### Point defects in crystals that contain palladium: computed maximum shift of a host atom, defect formation energy and density of states near the Fermi level

This memo covers 12 point defects in crystals that contain palladium. For each one the table gives maximum shift of a host atom, defect formation energy and density of states near the Fermi level, as calculated with PBE in VASP.

```
crystal  crystal structure                                                                     defect  max. shift of a host atom (Å)  defect formation energy (eV)  DOS within 0.4 eV of the Fermi level (states/eV per atom)
PdIr2               I4/mmm                                        Ir-on-Pd antisite, cell of 27 atoms                           0.03                          -0.2                                                        1.2
LiPd2Sb            Heusler                                        Li-on-Sb antisite, cell of 32 atoms                           0.03                           0.5                                                        0.4
PdPtSi2             P2_1/m                                        Pt-on-Pd antisite, cell of 32 atoms                           0.05                          -0.2                                                        0.3
MnPd             CsCl type                                        Mn-on-Pd antisite, cell of 32 atoms                           0.05                           1.8                                                        0.7
Ni3Pd2              I4/mmm                Pd-on-Ni antisite (next to 4 Ni and 8 Pd), cell of 25 atoms                           0.06                           0.1                                                        1.5
Ag3Pd           Cu3Au type                                               Ag vacancy, cell of 31 atoms                           0.06                           1.1                                                        0.3
HgPd                P4/mmm                                        Pd-on-Hg antisite, cell of 32 atoms                           0.12                          -0.4                                                        0.3
ZnPd2                 Pnma                          Zn-on-Pd antisite (site 1 of 2), cell of 24 atoms                           0.15                           1.5                                                        0.4
Pd2Si                P-62m                                 Si vacancy (site 2 of 2), cell of 26 atoms                           0.19                           0.6                                                        0.4
HfPd2               I4/mmm      Hf vacancy, +2.4% biaxial strain in the (001) plane, cell of 26 atoms                           0.32                           2.0                                                        0.6
Be5Pd                 Imm2  C interstitial, −0.5% biaxial strain in the (110) plane, cell of 37 atoms                           0.53                           3.3                                                        0.1
Au3Pd           Cu3Au type                                          Pd interstitial, cell of 33 atoms                           1.85                           4.0                                                        0.4
```

In most cases a larger maximum shift of a host atom goes along with a higher defect formation energy. The Pd-on-Hg antisite in HgPd and the Li-on-Sb antisite in LiPd2Sb are a case where it does not hold. The Pd-on-Hg antisite in HgPd has 0.12 Å for maximum shift of a host atom and the Li-on-Sb antisite in LiPd2Sb has 0.03 Å, yet the defect formation energy of the Pd-on-Hg antisite in HgPd is lower, at -0.4 eV against 0.5 eV. The defect formation energy is highest for the Pd interstitial in Au3Pd, at 4.0 eV, and lowest for the Pd-on-Hg antisite in HgPd, at -0.4 eV.

The defects are neutral, and their energies are for atoms exchanged with the pure elements.